## Calculated net spin moments per atom of crystals that contain lanthanum

Set: 14 crystals that contain lanthanum. Quantities: net spin moments per atom. Source: LDA calculations in Quantum ESPRESSO. The input structures had been relaxed with PBEsol first. The mean atomic mass was not computed in these runs. It is set by the composition.

| crystal | structure | mean atomic mass (u) | net moment per atom (μB) |
|---|---|---|---|
| LaMnAu2 | P4/mmm | 146.95 | 1.021 |
| LaCoAuGe2 | I-4m2 | 108.01 | 0.253 |
| La2MnGa6 | Fm-3m | 83.46 | 0.248 |
| LaMn2Ge2 | I4/mmm | 78.81 | 0.721 |
| LaCo3Ni2 | Cmmm | 72.18 | 0.792 |
| LaNi5 | P6/mmm | 72.06 | 0.171 |
| Ba2LaRuO6 | R-3 | 61.06 | 0.291 |
| BaLa2FeO6 | R-3 | 56.70 | 0.200 |
| SrLa2FeO6 | R-3 | 51.73 | 0.200 |
| Sr2LaRuO6 | R-3 | 51.12 | 0.298 |
| La2AlRuO6 | Fm-3m | 50.19 | 0.038 |
| La3Al2RuO9 | Cmmm | 47.72 | 0.000 |
| CaLa2FeO6 | R-3 | 46.97 | 0.200 |
| LaTiO3 | P3m1 | 46.95 | 0.167 |

In most cases, where the net spin moment per atom is larger, the mean atomic mass is higher. The trend fails for Sr2LaRuO6 against LaNi5. Net spin moment per atom: 0.298 μB and 0.171 μB. Mean atomic mass: 51.12 u and 72.06 u. The mean atomic mass of Sr2LaRuO6 is lower despite the larger net spin moment per atom.